# Band gaps for a set of crystals that contain oxygen

For 10 crystals that contain oxygen, band gaps were computed with Quantum ESPRESSO 7.5 at the PW91 level and are collected below. Geometry relaxation had been carried out with PBEsol before these calculations. No calculation enters the mean atomic mass, which is fixed by the formula.

| crystal | structure | mean atomic mass (u) | band gap (eV) |
|---|---|---|---|
| HfO2 | P4_2/nmc | 70 | 4.7 |
| KLiBi2O6 | R32 | 56 | 0.3 |
| ZrHfO4 | P-4m2 | 56 | 4.3 |
| LaTi2BiO6 | P4/mmm | 54 | 0.0 |
| LiTaO3 | R3c | 47 | 3.8 |
| LaScO3 | P6_3/mmc | 46 | 3.3 |
| KLaTiSnO6 | F-43m | 44 | 3.0 |
| GeO2 | P4_32_12 | 35 | 3.3 |
| ZrTi3O8 | P-4m2 | 30 | 2.1 |
| TiSi2O6 | C222 | 22 | 4.2 |

In this set, mean atomic mass and band gap appear unrelated. Among all entries, HfO2 has the largest band gap at 4.7 eV, while LaTi2BiO6 has the smallest at 0.0 eV.